## Maximum zone-centre phonon frequency without LO shift, electronic permittivity and mean nearest-neighbour distance of crystals that contain oxygen

For 6 crystals that contain oxygen, the table gives maximum zone-centre phonon frequency without LO shift, electronic permittivity and mean nearest-neighbour distance. The values come from PBE calculations that I run in Quantum ESPRESSO.

```
crystal   structure  max. phonon at Γ, no LO shift (cm⁻¹)  electronic relative permittivity  mean nearest-neighbour distance (Å)
MgZnO2         P3m1                                515.17                               3.8                               1.9947
MgZnO2         R-3m                                520.75                               4.1                               2.1356
Ba2YTaO6      Fm-3m                                787.25                               4.6                               2.2313
LiTaO3         Cmcm                                857.05                               3.2                               1.9165
GeO2         P3_221                                887.26                               3.1                               1.7669
WTeO6           R-3                                907.39                               6.3                               1.9154
```

On the whole, the mean nearest-neighbour distance falls as the maximum zone-centre phonon frequency without LO shift rises: where the maximum zone-centre phonon frequency without LO shift is higher, the mean nearest-neighbour distance tends to be smaller. Ba2YTaO6 and MgZnO2 (P3m1) go against this: Ba2YTaO6 has the higher maximum zone-centre phonon frequency without LO shift (787.25 cm⁻¹ against 515.17 cm⁻¹), yet its mean nearest-neighbour distance is larger, 2.2313 Å against 1.9947 Å. The mean nearest-neighbour distance ranges from 1.7669 Å for GeO2 up to 2.2313 Å for Ba2YTaO6.